The table below lists the Grüneisen parameter, lattice parameter a and entropy at 298 K of 7 crystals of the WC type, calculated with PBEsol in VASP.

| crystal | Grüneisen parameter at 300 K | a (Å) | entropy at 298 K (J/(K·mol of atoms)) |
|---|---|---|---|
| ZrTe | 1.50 | 3.74 | 34.1 |
| ZrSe | 1.50 | 3.53 | 29.6 |
| ZrS | 1.45 | 3.41 | 23.3 |
| NbP | 1.33 | 3.29 | 21.4 |
| WB | 1.66 | 2.95 | 24.8 |
| AlNi | 1.79 | 2.73 | 25.4 |
| IrRu | 2.26 | 2.71 | 31.3 |

The data suggest an inverse link between lattice parameter a and Grüneisen parameter, in the sense that a smaller Grüneisen parameter is mostly found together with a larger lattice parameter a. A counterexample is provided by ZrTe and NbP. The former has the larger lattice parameter a, 3.74 Å as opposed to 3.29 Å, but the larger Grüneisen parameter, 1.50 as opposed to 1.33. Although the lattice parameter a of AlNi (2.73 Å) is close to that of IrRu (2.71 Å), the two differ clearly in Grüneisen parameter, with 1.79 against 2.26. The crystals IrRu and NbP mark the two ends of the range in Grüneisen parameter, with 2.26 and 1.33, respectively.